## Computed band gaps for crystals of space group R3

The values below are calculated with optB86b-vdW in VASP and cover the band gaps of 10 crystals of space group R3. The structures come from a prior relaxation with PBEsol. The calculations do not produce the mean atomic mass, which follows from the chemical formula.

| crystal | mean atomic mass (u) | band gap (eV) |
|---|---|---|
| Na2TaNbS6 | 51.2 | 1.39 |
| CrWN2 | 66.0 | 0.00 |
| Li2TaNbS6 | 48.0 | 0.95 |
| WMoN2 | 77.0 | 0.00 |
| CrW3Mo2N6 | 73.3 | 0.00 |
| AlGa2InSe6 | 75.5 | 0.00 |
| ScAlIn2O6 | 39.8 | 2.95 |
| V2InTlO6 | 51.7 | 2.07 |
| Sc2GaInO6 | 37.0 | 3.84 |
| Cr2W3MoN6 | 69.6 | 0.00 |

Averaged over the 3 crystals that contain oxygen, the band gap is 2.95 eV, compared with 0.33 eV for the rest. The data show a broad trend in which the mean atomic mass is lower where the band gap is larger. V2InTlO6 departs from this trend: its band gap is larger than that of Li2TaNbS6 (2.07 eV against 0.95 eV), yet its mean atomic mass is higher (51.7 u against 48.0 u).